This table covers 14 crystals that contain zinc. The columns give band gap, density and volume per atom, calculated with PBE+D3 using SIESTA 5.4.2. The mean atomic mass column is derived from the formula alone.

| crystal | structure | band gap (eV) | density (g/cm³) | volume per atom (Å³) | mean atomic mass (u) |
|---|---|---|---|---|---|
| Mg5ZnO6 | P4/mmm | 2.90 | 4.094 | 9.561 | 24 |
| MgZnSi2O6 | R3 | 4.50 | 4.399 | 9.130 | 24 |
| Na2ZnSiO4 | C222_1 | 3.29 | 3.315 | 12.740 | 25 |
| MgZnO2 | P4/mmm | 1.65 | 5.201 | 9.713 | 30 |
| Mg5ZnS6 | P4/mmm | 1.41 | 2.988 | 17.567 | 32 |
| MgZn2CdO4 | P4/mmm | 0.21 | 6.343 | 10.848 | 41 |
| MgZn2CdO4 | P4mm | 0.36 | 6.305 | 10.913 | 41 |
| MgZn2SnO4 | P1 | 1.23 | 5.166 | 13.571 | 42 |
| Mg5ZnSe6 | P4/mmm | 0.75 | 4.493 | 20.351 | 55 |
| LiZnSb | P6_3mc | 0.25 | 5.263 | 20.412 | 65 |
| MgZn3CdSe5 | R3m | 1.12 | 4.839 | 24.973 | 73 |
| ZnGa2Te4 | I-4 | 1.10 | 5.604 | 30.278 | 102 |
| ZnGa2Te4 | I-42m | 0.52 | 5.631 | 30.128 | 102 |
| ZnCdTe2 | Pmn2_1 | 1.08 | 5.758 | 31.218 | 108 |

Where the band gap is larger, the density is usually lower. The tendency does not hold for MgZnSi2O6 and Mg5ZnS6. MgZnSi2O6 has a larger band gap (4.50 eV vs. 1.41 eV). Its density is nonetheless higher (4.399 g/cm³ vs. 2.988 g/cm³). The density ranges from 2.988 g/cm³ for Mg5ZnS6 to 6.343 g/cm³ for MgZn2CdO4 (P4/mmm). Some of these crystals exist only on paper. Calculations like these cannot show which of them can be made.